Mean nearest-neighbour distance and band gap of sheets that contain tin: calculated values

The table lists the mean nearest-neighbour distance and band gap of 12 sheets that contain tin. I calculated all values with LDA in GPAW.

| crystal | mean nearest-neighbour distance (Å) | band gap (eV) |
|---|---|---|
| SnBi2Se4 | 2.83 | 0.0 |
| ScSnBiSe4 | 2.77 | 0.8 |
| Zr2PtSnTe8 | 2.75 | 0.0 |
| GaSnBiSe4 | 2.75 | 0.3 |
| SrSnI2F2 | 2.73 | 2.2 |
| Sn4Te3SeS4 | 2.67 | 0.0 |
| GeSnI2F2 | 2.63 | 1.3 |
| Pt2SnTe4S2 | 2.52 | 1.1 |
| GeSnSe2S2 | 2.48 | 0.3 |
| Pt2SnTe2Se2S2 | 2.47 | 1.3 |
| MnSnP2SeS5 | 2.18 | 0.6 |
| CuSnO2 | 1.98 | 0.0 |

The largest mean nearest-neighbour distance in the table belongs to SnBi2Se4 (2.83 Å), the smallest to CuSnO2 (1.98 Å). Across the table, the mean nearest-neighbour distance and the band gap vary without a clear pattern between them. Although GeSnSe2S2 and Pt2SnTe2Se2S2 match closely in mean nearest-neighbour distance (2.48 Å against 2.47 Å), their band gap is clearly different (0.3 eV against 1.3 eV).